## Effective hole masses of crystals of two elements

I calculated the effective hole masses of 7 crystals of two elements with PBE+D3, using CP2K, and collected the results in the table below. Before these calculations, the crystal structures were relaxed with PBEsol. The mean atomic mass follows from the chemical formula alone, so it is not a computed result.

| crystal | structure | hole mass (mₑ) | mean atomic mass (u) |
|---|---|---|---|
| Al2O3 | C2/m | 3.9 | 20 |
| AlN | wurtzite | 0.7 | 20 |
| GeO2 | rutile | 1.3 | 35 |
| Ga2O3 | R-3c | 1.4 | 37 |
| GaN | wurtzite | 0.4 | 42 |
| GeC | R-3m | 0.3 | 42 |
| Cu2O | Pn-3m | 0.3 | 48 |

The mean atomic mass and the effective hole mass tend to run against each other: where the mean atomic mass is higher, the effective hole mass is mostly smaller. Ga2O3 has a higher mean atomic mass than AlN (37 u against 20 u), yet its effective hole mass is larger (1.4 mₑ against 0.7 mₑ). For the 4 crystals that contain oxygen, the effective hole mass averages 1.7 mₑ, against 0.5 mₑ for the remaining ones.